The table lists the mean nearest-neighbour distance, formation energy and density of 11 crystals that contain tungsten, calculated with rVV10 in the unnamed plane-wave code. The column of mean atomic mass follows from the chemical formula and was not calculated.

| crystal | structure | mean atomic mass (u) | mean nearest-neighbour distance (Å) | formation energy (eV/atom) | density (g/cm³) |
|---|---|---|---|---|---|
| WSn2S6 | P-3m1 | 68.18 | 2.56 | −0.462 | 5.2 |
| Ti2WSe6 | C2/m | 83.71 | 2.57 | −0.784 | 6.3 |
| WMo3Se6S2 | Cm | 84.14 | 2.50 | −0.658 | 6.8 |
| NbW2MoSe8 | Pmm2 | 99.03 | 2.58 | −0.571 | 7.6 |
| Ta2W2Se5S3 | P3m1 | 101.72 | 2.55 | −0.730 | 8.0 |
| Ta3WSe6S2 | P3m1 | 105.39 | 2.57 | −0.750 | 8.0 |
| Ta2NbWTe3Se2S3 | P3m1 | 106.30 | 2.62 | −0.614 | 7.6 |
| WMo3Te4Se4 | P3m1 | 108.16 | 2.66 | −0.325 | 7.5 |
| ReW3Te4Se4 | P3m1 | 130.33 | 2.64 | −0.098 | 9.0 |
| ReWTe2Se2 | P3m1 | 130.53 | 2.63 | −0.011 | 9.0 |
| Ta3WTe6Se2 | P3m1 | 137.52 | 2.76 | −0.261 | 8.6 |

A higher formation energy is, for the most part, accompanied by a larger mean nearest-neighbour distance. The tendency does not hold for WMo3Se6S2 and Ti2WSe6. Although WMo3Se6S2 has a higher formation energy (−0.658 eV/atom, compared with −0.784 eV/atom), its mean nearest-neighbour distance is smaller: 2.50 Å against 2.57 Å. WSn2S6 and Ta2NbWTe3Se2S3 form a second exception: WSn2S6 has the higher formation energy (−0.462 eV/atom against −0.614 eV/atom), yet its mean nearest-neighbour distance is smaller (2.56 Å against 2.62 Å). Among the crystals, 5 contain tellurium. Their formation energies average −0.262 eV/atom, those of the others −0.659 eV/atom.